Covered here: 21 point defects in crystals that contain silicon, each with its change in volume per atom and distance to the site's neighbours as calculated by PET-OMat-S in UPET 0.3.1.

<table>
<tr><th>crystal</th><th>crystal structure</th><th>defect</th><th>change in volume (%)</th><th>mean distance to neighbours (Å)</th></tr>
<tr><td>CoSi2</td><td>fluorite</td><td>6.25% Ge</td><td>1.1</td><td>2.356</td></tr>
<tr><td>Si3Ge</td><td>Cm</td><td>12.5% As</td><td>-0.1</td><td>2.433</td></tr>
<tr><td>MnSi</td><td>P2_13</td><td>12.5% Zn</td><td>3.2</td><td>2.637</td></tr>
<tr><td>Si3Sn2C5</td><td>P3m1</td><td>N-doped, cell of 30 atoms</td><td>-0.5</td><td>2.007</td></tr>
<tr><td>Si2Ge3Sn</td><td>I-4m2</td><td>In-doped, cell of 30 atoms</td><td>-0.1</td><td>2.615</td></tr>
<tr><td>NbSi2</td><td>P6_422</td><td>11.1% Cr</td><td>-2.0</td><td>2.645</td></tr>
<tr><td>CoSi</td><td>CsCl type</td><td>3.12% Zn</td><td>0.8</td><td>2.510</td></tr>
<tr><td>Zr2TiNiSi4</td><td>Pm</td><td>6.25% Ga</td><td>0.6</td><td>2.685</td></tr>
<tr><td>SiSn7</td><td>P-43m</td><td>Sb-doped, cell of 32 atoms</td><td>2.3</td><td>2.950</td></tr>
<tr><td>Si13Ge</td><td>Cm</td><td>3.85% P</td><td>-0.8</td><td>2.355</td></tr>
<tr><td>Si2GeSn</td><td>Pmm2</td><td>In-doped, cell of 24 atoms</td><td>2.1</td><td>2.756</td></tr>
<tr><td>Y2Si2O7</td><td>C2/m</td><td>10% Sc</td><td>-1.3</td><td>2.163</td></tr>
<tr><td>SiGe2</td><td>P3m1</td><td>2.78% As, +4.5% biaxial strain in the (0001) plane</td><td>0.1</td><td>2.550</td></tr>
<tr><td>Ta3Si</td><td>Pm-3n</td><td>25% Bi</td><td>4.3</td><td>3.003</td></tr>
<tr><td>Ti4Si3Ge</td><td>Pmmm</td><td>6.25% Nb</td><td>0.7</td><td>2.819</td></tr>
<tr><td>HfSiC2</td><td>P3m1</td><td>6.25% N</td><td>-0.6</td><td>2.019</td></tr>
<tr><td>TaSi2</td><td>P6_422</td><td>5.56% Ge</td><td>0.6</td><td>2.886</td></tr>
<tr><td>Ba2SiO4</td><td>Pnma</td><td>La-doped, cell of 28 atoms</td><td>0.0</td><td>2.358</td></tr>
<tr><td>Si2GeN4</td><td>Cc</td><td>25% B</td><td>-4.9</td><td>1.620</td></tr>
<tr><td>NbSiC2</td><td>R3m</td><td>B-doped, cell of 28 atoms</td><td>-2.3</td><td>1.771</td></tr>
<tr><td>Si7Sn</td><td>R3</td><td>25% Al</td><td>-1.3</td><td>2.514</td></tr>
</table>

Crystals with a larger distance to the site's neighbours mostly have a larger change in volume per atom as well, though not without exceptions. For NbSi2 with 11.1% Cr (distance to the site's neighbours 2.645 Å, change in volume per atom -2.0 %) and CoSi2 with 6.25% Ge (distance to the site's neighbours 2.356 Å, change in volume per atom 1.1 %), the tendency fails: the larger distance to the site's neighbours belongs to NbSi2 with 11.1% Cr, yet its change in volume per atom is smaller. Also against the trend: TaSi2 with 5.56% Ge has a larger distance to the site's neighbours than MnSi with 12.5% Zn (2.886 Å vs. 2.637 Å) but a smaller change in volume per atom (0.6 % vs. 3.2 %). MnSi with 12.5% Zn and NbSi2 with 11.1% Cr have nearly the same distance to the site's neighbours (2.637 Å and 2.645 Å) but clearly different change in volume per atom: 3.2 % against -2.0 %.